**Point defects in crystals that contain gallium, maximum shift of a host atom, defect formation energy and maximum gap near the Fermi level**

The table lists the maximum shift of a host atom, defect formation energy and maximum gap near the Fermi level of 10 point defects in crystals that contain gallium, calculated with PBEsol in GPAW.

```
crystal     crystal structure                                                    defect  max. shift of a host atom (Å)  defect formation energy (eV)  max. gap near the Fermi level (eV)
AlGaSbAs                  R3m                         Al interstitial, cell of 29 atoms                          2.443                          1.97                                0.49
GaInTeSe                    –                       Ga vacancy, sheet, cell of 35 atoms                          1.808                          1.22                                0.41
Ga4SnSe7                   Pc                Se vacancy (site 6 of 7), cell of 23 atoms                          0.494                          2.12                                0.35
GaSe                        –         Se vacancy (site 2 of 3), sheet, cell of 35 atoms                          0.453                          1.53                                1.29
CsGaS2                   C2/c                               S vacancy, cell of 31 atoms                          0.296                          2.35                                2.28
GaInSeS                     –                        S vacancy, sheet, cell of 35 atoms                          0.295                          2.14                                1.11
AgGaS2                  I-42d                              Ga vacancy, cell of 31 atoms                          0.237                          4.19                                0.95
MnGa2S4                   I-4                Ga vacancy (site 1 of 2), cell of 34 atoms                          0.089                          3.65                                0.45
Ga6Te2Se3S                  –  Te-on-Se antisite (site 1 of 2), sheet, cell of 36 atoms                          0.070                          0.51                                2.02
AlGaCu2Se4                I-4                       Ga-on-Al antisite, cell of 32 atoms                          0.029                          0.55                                0.38
```

The highest defect formation energy belongs to the Ga vacancy in AgGaS2 (4.19 eV), the lowest defect formation energy to the Te-on-Se antisite in Ga6Te2Se3S (0.51 eV). In this table, the defect formation energy and the maximum gap near the Fermi level show no clear relation. Averaged over the 6 crystals that contain selenium, the defect formation energy is 1.34 eV. Averaged over the others, it is 3.04 eV. Convention: neutral defects, with energies for atoms exchanged with the pure elements.